Here we list 12 crystals that contain molybdenum together with their Fermi velocity, minimum optical phonon frequency and Poisson's ratio. The values are results of PBEsol calculations that we run in GPAW 26.7.0. We take the mean atomic mass from the formula, not from the calculations.

```
crystal	structure	mean Fermi velocity (×10⁵ m/s)	min. optical phonon at Γ (cm⁻¹)	Poisson's ratio	mean atomic mass (u)
PtWMo2	P4/mmm	6.01	126.62	0.308	142.71
TaRuWMo	F-43m	3.96	122.55	0.314	140.45
WMoC	P3m1	6.56	163.88	0.280	97.27
Nb2RuMo	P4/mmm	4.01	124.31	0.323	95.71
NbMo2	P-3m1	7.56	203.53	0.314	94.94
RuMoGe	P-6m2	5.19	98.99	0.325	89.88
TiRu2Mo	P4/mmm	4.36	133.52	0.318	86.49
Al2PtMo	P4/mmm	3.56	110.03	0.347	86.25
AlRu2Mo	Heusler	2.50	149.31	0.338	81.27
MoP	WC type	6.22	411.24	0.246	63.46
AlCo2Mo	P4/mmm	3.79	178.77	0.247	60.20
MoSiC2	R3m	3.09	134.17	0.311	37.01
```

Crystals with a higher Poisson's ratio mostly have a lower minimum optical phonon frequency. The tendency does not hold for AlRu2Mo and TaRuWMo. With 0.338 against 0.314, AlRu2Mo has the higher Poisson's ratio, yet its minimum optical phonon frequency (149.31 cm⁻¹) is higher than that of TaRuWMo (122.55 cm⁻¹).